### Minimum direct gap and ionisation energy of films with (110) faces

For 12 films with (110) faces, the table gives the minimum direct gap and ionisation energy as calculated with r2SCAN in VASP. Structures were not relaxed with the method used here but earlier, with PBEsol.

```
crystal,crystal structure,film,minimum direct gap (eV),ionisation energy (eV)
BaZnF4(110),Cmc2_1,8.0 Å,5.265,6.4
CdS(110),zinc blende,12.4 Å,1.971,6.2
ZnO(110),zinc blende,9.7 Å,1.548,6.2
AgGaS2(110),I-42d,10.0 Å,2.123,6.2
AlAs(110),zinc blende,18.1 Å,1.835,5.6
InTe(110),C2/m,16.6 Å,0.713,5.3
SiC(110),zinc blende,"13.9 Å, H-capped",2.124,5.3
YbH2(110),Pnma,5.9 Å,3.196,4.7
PbS(110),rock salt,18.8 Å,0.284,4.3
C(110),diamond,"5.0 Å, H-capped",2.774,3.6
SrO(110),rock salt,7.2 Å,2.329,3.3
CaH2(110),fluorite,11.4 Å,1.180,3.1
```

Looking at the ionisation energy column, the highest value belongs to BaZnF4(110) (6.4 eV) and the lowest to CaH2(110) (3.1 eV). The minimum direct gap and the ionisation energy show no clear relation in this table.